# Comparing substitution energy and distance to the site's neighbours across bismuth-doped crystals that contain germanium

All of the numbers in the following table come from calculations with PET-MAD-S 1.6, run in UPET. They give the substitution energy and distance to the site's neighbours of 12 bismuth-doped crystals that contain germanium.

\begin{tabular}{lrrrr}
\hline
crystal & crystal structure & defect & substitution energy (eV) & mean distance to neighbours (Å) \\
\hline
SiGe2Pb & R3m & Bi-doped, cell of 28 atoms & 0.150 & 2.729 \\
Si5Ge2C3 & Cm & Bi-doped, cell of 30 atoms & 2.822 & 2.405 \\
SiGe & P3m1 & Bi-doped, cell of 32 atoms & 1.499 & 2.630 \\
SiGe3 & R3m & Bi-doped, cell of 28 atoms & 1.286 & 2.694 \\
GaIn3GeTe5 & Imm2 & Bi-doped, cell of 30 atoms & 0.744 & 3.026 \\
SiGe6 & C2/m & Bi-doped, cell of 28 atoms & 1.282 & 2.690 \\
ThGeSe & I4/mmm & Bi-doped, cell of 30 atoms & 0.393 & 3.099 \\
PdIrGe & P4/nmm & Bi-doped, cell of 24 atoms & 1.464 & 2.648 \\
PdPtSiGe & P2\_1/m & Bi-doped, cell of 32 atoms & 1.093 & 2.861 \\
Si9Ge & I-4 & Bi-doped, cell of 40 atoms & 1.415 & 2.632 \\
WSiGe & I4mm & Bi-doped, cell of 27 atoms & 3.276 & 2.780 \\
SiGe2Sn & P3m1 & Bi-doped, cell of 36 atoms & 0.832 & 2.716 \\
\hline
\end{tabular}

There is a clear inverse trend between the substitution energy and the distance to the site's neighbours. On the whole, the crystals with a higher substitution energy show a smaller distance to the site's neighbours. We should not expect the rule to hold for every pair. For Bi-doped WSiGe and Bi-doped SiGe6, the substitution energy values are 3.276 eV and 1.282 eV, so Bi-doped WSiGe has the higher one, but the distance to the site's neighbours values are 2.780 Å and 2.690 Å, and the distance to the site's neighbours of Bi-doped WSiGe is larger.

Likewise, Bi-doped GaIn3GeTe5 and Bi-doped SiGe2Pb do not follow the pattern. With 0.744 eV, Bi-doped GaIn3GeTe5 has the higher substitution energy, compared with 0.150 eV for Bi-doped SiGe2Pb, and yet the distance to the site's neighbours of Bi-doped GaIn3GeTe5, which is 3.026 Å, is larger than that of Bi-doped SiGe2Pb, which is 2.729 Å. Reading down the column, we find that the distance to the site's neighbours is largest for Bi-doped ThGeSe, at 3.099 Å, and smallest for Bi-doped Si5Ge2C3, at 2.405 Å. We treat every defect as neutral, and the energies assume that atoms are exchanged with the pure elements.